Band gap and formation energy of crystals of space group P-42m

We use Quantum ESPRESSO 7.5 with PBEsol to calculate the band gap and formation energy of 13 crystals of space group P-42m. The table shows the results. We obtain the mean atomic mass from the formula, not from the calculations.

| crystal | band gap (eV) | formation energy (eV/atom) | mean atomic mass (u) |
|---|---|---|---|
| YAlGa2N4 | 1.5 | −0.91 | 38.9 |
| TaCu2AgSe4 | 1.4 | −0.45 | 91.5 |
| B4As2PN | 0.3 | −0.04 | 29.8 |
| AlGaB2As4 | 0.6 | 0.00 | 52.3 |
| Si14GePb | 0.0 | 0.09 | 42.1 |
| Be5CdSb4 | 0.0 | 0.45 | 64.5 |
| In4Sb2AsP | 0.0 | −0.10 | 101.1 |
| In4AsPN2 | 0.0 | 0.06 | 74.1 |
| B4SbAs2P | 0.8 | 0.04 | 43.2 |
| AlGa2BN4 | 2.9 | −0.82 | 29.2 |
| Zn2CdSb2 | 0.0 | 0.18 | 97.3 |
| AlGaB2N4 | 3.2 | −0.88 | 21.8 |
| ZrHf3O8 | 4.4 | −3.60 | 62.9 |

The highest formation energy we find is that of Be5CdSb4, 0.45 eV/atom, and the lowest formation energy is that of ZrHf3O8, −3.60 eV/atom. Most crystals follow one pattern here: the higher the formation energy, the smaller the band gap. The trend breaks for B4SbAs2P and In4Sb2AsP. Although the formation energy of B4SbAs2P is higher (0.04 eV/atom, compared with −0.10 eV/atom for In4Sb2AsP), the band gap of B4SbAs2P is larger (0.8 eV, compared with 0.0 eV).